### Computed ionisation energy, electron affinity and minimum direct gap for films with (001) faces

The table below lists the ionisation energy, electron affinity and minimum direct gap of 15 films with (001) faces, as calculated with LDA in SIESTA 5.4.2.

```
crystal          crystal structure                     film  ionisation energy (eV)  electron affinity (eV)  minimum direct gap (eV)
Ge(001)                    diamond          8.5 Å, H-capped                   4.834                   3.608                    1.227
SrF2(001)                     Pnma                    7.4 Å                   7.348                   0.371                    6.978
Sn(001)                    diamond          9.8 Å, H-capped                   4.869                   4.244                    0.626
Na3Ag2Cl5(001)                   –  14 Å, Ag at the surface                   5.989                   4.234                    3.033
SrWO4(001)                  I4_1/a                    5.9 Å                   7.030                   2.706                    4.324
Si(001)                    diamond          9.6 Å, H-capped                   5.186                   4.016                    1.170
Na3Li2Cl5(001)                   –  14 Å, Li at the surface                   7.133                   2.137                    5.085
Zn3Cd2F10(001)                   –   8 Å, Cd at the surface                   6.697                   3.682                    3.151
PbS(001)                 rock salt                   14.7 Å                   4.375                   3.720                    0.655
ZnF2(001)                   rutile                    4.7 Å                   7.740                   3.429                    4.440
Ba2Ca3Cl10(001)                  –  10 Å, Ba at the surface                   5.266                   0.639                    4.627
TiO2(001)                     C2/m                    6.3 Å                   7.031                   4.483                    2.796
Na2AgCl3(001)                    –   8 Å, Na at the surface                   4.513                   2.325                    3.692
SiO2(001)                 P4_12_12                    6.9 Å                   8.235                   4.583                    3.704
TaNO(001)                   P2_1/c                    5.1 Å                   7.056                   5.242                    1.815
```

The data indicate that electron affinity and minimum direct gap tend to move in opposite directions. A larger electron affinity is mostly accompanied by a smaller minimum direct gap. One exception is SiO2(001), compared with Ge(001). Although the electron affinity of SiO2(001) is larger (4.583 eV against 3.608 eV), its minimum direct gap (3.704 eV) is larger than that of Ge(001) (1.227 eV). The comparison of TiO2(001) with PbS(001) also runs counter to the tendency, since TiO2(001) has a larger electron affinity than PbS(001), 4.483 eV against 3.720 eV, but its minimum direct gap of 2.796 eV is larger than the 0.655 eV found for PbS(001). The 4 crystals that contain chlorine have a mean electron affinity of 2.334 eV, compared with 3.644 eV for the remaining crystals.